Maximum zone-centre phonon frequency without LO shift, elastic constant C11 and minimum optical phonon frequency for a set of crystals of three elements

Listed below are the maximum zone-centre phonon frequency without LO shift, elastic constant C11 and minimum optical phonon frequency of 18 crystals of three elements. All values were obtained from calculations with PBEsol in the unnamed plane-wave code.

```
crystal           structure  max. phonon at Γ, no LO shift (cm⁻¹)  C11 (GPa)  min. optical phonon at Γ (cm⁻¹)
TaRhRu2              P4/mmm                                 218.4     432.43                           131.54
NbAl2Ni               I-4m2                                 372.6     192.05                           130.87
TiMoN2                  R3m                                 607.3     212.90                           127.26
NbPdSi                P-62m                                 376.9     343.87                           121.45
TaWO4                 I-4m2                                 625.2     781.12                           120.17
Hf2CN4                P-3m1                                2086.4     232.76                           113.75
CuAgSn2               P-3m1                                 203.3     115.41                            97.83
Si5SnC6                P3m1                                 933.7     428.33                            89.91
SrZn2Ag              P4/mmm                                 160.3      54.78                            87.89
SrCu2S2              I4/mmm                                 306.9     155.77                            80.42
NiAuSn               I4/mmm                                 204.5     166.24                            64.34
Nb3Al3C5           P6_3/mmc                                 887.6     438.85                            57.35
GeSn2C               P6_3mc                                 534.5     105.47                            35.12
Cd2HgS3                P3m1                                 290.1      90.10                            27.22
Hg5Te2Se3               R3m                                 168.9      69.69                            15.30
CsBaI3     cubic perovskite                                 126.3      33.21                           -29.39
Ca3GeAs               Pm-3m                                 316.4      85.95                           -29.46
Ca6InAg               P-6m2                                 211.5      32.04                           -73.04
```

A higher minimum optical phonon frequency tends to go with a higher elastic constant C11 in this table. An exception is found in NbAl2Ni and Nb3Al3C5: NbAl2Ni has the higher minimum optical phonon frequency of the two (130.87 cm⁻¹ against 57.35 cm⁻¹), yet its elastic constant C11 is lower than that of Nb3Al3C5 (192.05 GPa against 438.85 GPa).

Similarly, the tendency is not reproduced in the comparison of SrZn2Ag with GeSn2C. Of the two, SrZn2Ag has the higher minimum optical phonon frequency (87.89 cm⁻¹, compared with 35.12 cm⁻¹ for GeSn2C), while its elastic constant C11 (54.78 GPa) is lower than that of GeSn2C (105.47 GPa). The lowest minimum optical phonon frequency is obtained for Ca6InAg, with -73.04 cm⁻¹, and the highest for TaRhRu2, with 131.54 cm⁻¹. Frequencies given with a negative sign are imaginary. A structure for which such a frequency is found is not stable in this form.